For 10 crystals with the spinel structure, the table gives the volume per atom and maximum atomic spin moment. These are calculated values, obtained with PBE+U in VASP. Unlike the other columns, the mean atomic mass comes from the formula alone and needs no calculation.

| crystal | volume per atom (Å³) | mean atomic mass (u) | max. spin moment of an atom (μB) |
|---|---|---|---|
| CaGd2O4 | 16.84 | 59.80 | 6.84 |
| MnTl2O4 | 15.07 | 75.38 | 4.57 |
| MnSn2O4 | 14.94 | 50.91 | 4.59 |
| MnIn2O4 | 13.78 | 49.80 | 4.61 |
| In2CoO4 | 13.24 | 50.37 | 2.72 |
| MnGa2O4 | 11.29 | 36.91 | 4.58 |
| GaFe2O4 | 10.84 | 35.06 | 4.15 |
| Cr2CuO4 | 10.79 | 33.08 | 2.93 |
| FeNi2O4 | 10.44 | 33.89 | 4.18 |
| MnAl2O4 | 10.21 | 24.70 | 4.57 |

There is a general tendency for a larger volume per atom to go with a higher mean atomic mass. Do not expect it to hold for every pair. CaGd2O4 runs against this trend. Its volume per atom is larger than that of MnTl2O4 (16.84 Å³ against 15.07 Å³), yet its mean atomic mass is lower (59.80 u against 75.38 u).

MnTl2O4 and MnSn2O4 are almost equal in volume per atom, at 15.07 Å³ and 14.94 Å³. In mean atomic mass they are clearly apart, at 75.38 u and 50.91 u. The volume per atom spans a range from 10.21 Å³ for MnAl2O4 up to 16.84 Å³ for CaGd2O4, which mark the smallest and largest values in the set.